### Point defects in crystals that contain palladium: change in volume per atom and distance to the site's neighbours

Calculations with EAM, run in LAMMPS 22 Jul 2025, supply the change in volume per atom and distance to the site's neighbours of the 13 point defects in crystals that contain palladium in the table.

| crystal | crystal structure | defect | change in volume (%) | mean distance to neighbours (Å) |
|---|---|---|---|---|
| PdPt | P4/mmm | 25% Pb, −0.5% biaxial strain in the (001) plane | 9.01 | 2.8376 |
| Pd | fcc | Zr-doped, cell of 27 atoms | 2.33 | 2.8048 |
| CoNiPd | P3m1 | 11.1% Ag | 1.99 | 2.6628 |
| Co5PdPt4 | P4/mmm | 25% Au | 1.82 | 2.6905 |
| CoNiPdPt | Pmmm | 12.5% Al | 1.12 | 2.6810 |
| Fe3Ni4Pd4Pt | Pm | 12.5% Ag | 0.79 | 2.6890 |
| Ni2Pd | Immm | 5.56% Pt | 0.70 | 2.6178 |
| Co9Pd5 | P3m1 | 11.1% Fe | 0.19 | 2.6043 |
| FeCoPd2 | Pmmm | Cu-doped, cell of 32 atoms | 0.06 | 2.6675 |
| Co5Pd2 | R-3m | 20% Ni | -0.34 | 2.5490 |
| Co4Pd3 | C2/m | 6.67% Cu | -0.68 | 2.6404 |
| Cu4Pd | C2/m | Ni-doped, cell of 30 atoms | -1.13 | 2.5645 |
| Ni5Pd3 | Pm | 16.7% Co | -2.25 | 2.6249 |

The change in volume per atom ranges from -2.25 % for Ni5Pd3 with 16.7% Co to 9.01 % for PdPt with 25% Pb. Crystals with a larger change in volume per atom tend to have a larger distance to the site's neighbours as well. One exception involves CoNiPd with 11.1% Ag and Fe3Ni4Pd4Pt with 12.5% Ag. Although CoNiPd with 11.1% Ag has the larger change in volume per atom, with 1.99 % against 0.79 %, its distance to the site's neighbours of 2.6628 Å is smaller than that of Fe3Ni4Pd4Pt with 12.5% Ag, 2.6890 Å. Another pair runs against the tendency. Although Co9Pd5 with 11.1% Fe shows the larger change in volume per atom (0.19 %, compared with -0.68 % for Co4Pd3 with 6.67% Cu), its distance to the site's neighbours of 2.6043 Å is smaller than that of Co4Pd3 with 6.67% Cu (2.6404 Å). The 4 crystals that contain platinum have a mean change in volume per atom of 3.19 %, the others one of 0.10 %.